For each of 9 crystals that contain rubidium the table gives volume per atom, Poisson's ratio, elastic constant C12 and Young's modulus from r2SCAN calculations run in the unnamed code.

```
crystal            structure  volume per atom (Å³)  Poisson's ratio  C12 (GPa)  Young's modulus (GPa)
Rb2TaNbO6             P4/mmm                  13.2             0.23      88.57                    326
RbCdF3      cubic perovskite                  17.2             0.32      36.21                     70
RbSn2AsBr2             P-6m2                  32.4             0.32      24.33                     32
RbClO3                   R3m                  17.3             0.26      13.80                     29
Rb2SeBr6               Fm-3m                  33.4             0.27      10.24                     19
Rb3W2Cl9            P6_3/mmc                  27.5             0.27      10.04                     22
Rb3Mo2Cl9           P6_3/mmc                  27.8             0.28      10.03                     20
Rb3Cr2Cl9           P6_3/mmc                  27.1             0.28      10.00                     19
RbPbI3      cubic perovskite                  50.8             0.31       4.61                     19
```

Rb2TaNbO6 has the highest elastic constant C12 in the table (88.57 GPa), and RbPbI3 has the lowest elastic constant C12 (4.61 GPa). A higher Young's modulus generally goes with a higher elastic constant C12 here, though not in every case. An exception: Rb3Mo2Cl9 has a higher Young's modulus than Rb2SeBr6 (20 GPa against 19 GPa), yet its elastic constant C12 is lower (10.03 GPa against 10.24 GPa).